Films with (11-20) faces: computed mean nearest-neighbour distance and surface energy

For 8 films with (11-20) faces, mean nearest-neighbour distance and surface energy were calculated with PET-OMAD-S in UPET. The table sums up what came out.

| crystal | crystal structure | film | mean nearest-neighbour distance (Å) | surface energy (J/m²) |
|---|---|---|---|---|
| Al2In3P5(11-20) | R3m | 8.2 Å | 2.413 | 0.766 |
| Al3BAs4(11-20) | R3m | 7.7 Å | 2.293 | 0.626 |
| TaMoCN(11-20) | P-6m2 | 5.4 Å | 2.089 | 1.407 |
| In2AsP(11-20) | R3m | 8.6 Å | 2.553 | 0.587 |
| ScNbC2(11-20) | R-3m | 9.5 Å | 2.118 | 3.068 |
| GaBSb2(11-20) | R3m | 6.1 Å | 2.229 | 0.465 |
| Zr(11-20) | hcp | 6.5 Å | 2.982 | 1.782 |
| Si3GeSnC3(11-20) | P3m1 | 6.8 Å | 1.935 | 1.094 |

- There is no obvious pattern connecting mean nearest-neighbour distance with surface energy in the table.
- Close mean nearest-neighbour distance values do not guarantee close surface energy values. TaMoCN(11-20) and ScNbC2(11-20) sit at 2.089 Å and 2.118 Å for mean nearest-neighbour distance, but at 1.407 J/m² and 3.068 J/m² for surface energy.
- Zr(11-20) comes out on top for mean nearest-neighbour distance with 2.982 Å, while Si3GeSnC3(11-20) sits at the bottom with 1.935 Å.